### Calculated electronic permittivity and mean nearest-neighbour distance of crystals that contain boron

r2SCAN calculations in the unnamed code gave the electronic permittivity and mean nearest-neighbour distance listed here for 7 crystals that contain boron. The column of mean atomic mass is taken from the formula alone.

```
crystal,structure,mean atomic mass (u),electronic relative permittivity,mean nearest-neighbour distance (Å)
BSb,zinc blende,66.28,10.819,2.27
BAs,zinc blende,42.87,9.317,2.07
Sc3AlBN5,Cm,24.27,7.346,1.87
YGa2BN4,P3m1,36.90,6.624,1.84
ScBN2,Pmc2_1,20.95,6.693,1.71
Al2GaB5N8,Pm,18.11,4.697,1.62
TaBO4,I4_1/amd,42.63,4.782,1.56
```

In most pairs of crystals, the one with the higher electronic permittivity also has the larger mean nearest-neighbour distance. The trend fails for ScBN2 against YGa2BN4. With the higher electronic permittivity (6.693 against 6.624), ScBN2 has the smaller mean nearest-neighbour distance (1.71 Å against 1.84 Å).

Some of these crystals exist only on paper, and calculations like these do not show which of them can be made.